## Point defects in crystals that contain sulfur: distance to the site's neighbours, maximum gap near the Fermi level and change in volume per atom

The table lists 8 point defects in crystals that contain sulfur. For each, it gives the distance to the site's neighbours, maximum gap near the Fermi level and change in volume per atom. All values were calculated with GFN1-xTB in tblite 0.8.0.

| crystal | crystal structure | defect | mean distance to neighbours (Å) | max. gap near the Fermi level (eV) | change in volume (%) |
|---|---|---|---|---|---|
| TiS2 | Fd-3m | 3.12% Se | 2.506 | 0.223 | 0.632 |
| Mo4Se7S | P3m1 | As-doped, cell of 36 atoms | 2.614 | 0.429 | −2.421 |
| WMoSe2S2 | P3m1 | P-doped, cell of 36 atoms | 2.502 | 0.691 | −0.641 |
| WSeS | C2/m | P-doped, cell of 24 atoms | 2.459 | 0.763 | −2.052 |
| W2SeS3 | Pmm2 | P-doped, cell of 24 atoms | 2.446 | 0.842 | −1.680 |
| MoS2 | P6_3/mmc | P-doped, +1% biaxial strain in the (0001) plane, cell of 24 atoms | 2.543 | 0.985 | −1.206 |
| WMoS4 | P-6m2 | Nb-doped, +3% biaxial strain in the (0001) plane, cell of 24 atoms | 2.434 | 1.025 | −0.600 |
| WS2 | R3m | 7.14% Sb | 2.743 | 1.368 | −0.803 |

WS2 with 7.14% Sb has the largest distance to the site's neighbours in the table, at 2.743 Å. Nb-doped WMoS4 has the smallest, at 2.434 Å. Compare the change in volume per atom with the distance to the site's neighbours. No clear pattern appears.